The density of states near the Fermi level, transverse speed of sound and elastic constant C13 of crystals of space group P-3m1

This table gives the density of states near the Fermi level, transverse speed of sound and elastic constant C13 for 12 crystals of space group P-3m1. The values come from calculations with PBEsol, done in the unnamed code.

| crystal | DOS within 0.2 eV of the Fermi level (states/eV per atom) | transverse speed of sound (km/s) | C13 (GPa) |
|---|---|---|---|
| InAuPd2 | 0.44 | 1.576 | 133.75 |
| AgPdSn2 | 0.35 | 1.628 | 70.22 |
| CuAuSn2 | 0.32 | 1.770 | 63.65 |
| CuAgGe2 | 0.35 | 1.896 | 64.18 |
| ZrHf2CN2 | 0.27 | 3.976 | 165.93 |
| Al3Co2 | 0.78 | 4.134 | 76.37 |
| Zr2BC | 0.41 | 4.228 | 155.38 |
| Zr2HfCN2 | 0.28 | 4.350 | 157.85 |
| VWC2 | 0.63 | 4.496 | 258.50 |
| HfTi2C3 | 0.15 | 4.787 | 144.22 |
| Ti2TaC2N | 0.34 | 4.979 | 170.80 |
| VMo3N4 | 0.42 | 5.253 | 216.84 |

- Most crystals with a higher elastic constant C13 also have a higher transverse speed of sound. The rule is not strict.
- InAuPd2 and CuAgGe2 go against this tendency. The elastic constant C13 of InAuPd2 is higher, 133.75 GPa against 64.18 GPa. Yet its transverse speed of sound is lower, 1.576 km/s against 1.896 km/s.
- Among the crystals, 6 contain carbon. Their mean elastic constant C13 is 175.45 GPa, against 104.17 GPa for the rest.
- The elastic constant C13 is highest for VWC2, with 258.50 GPa. It is lowest for CuAuSn2, with 63.65 GPa.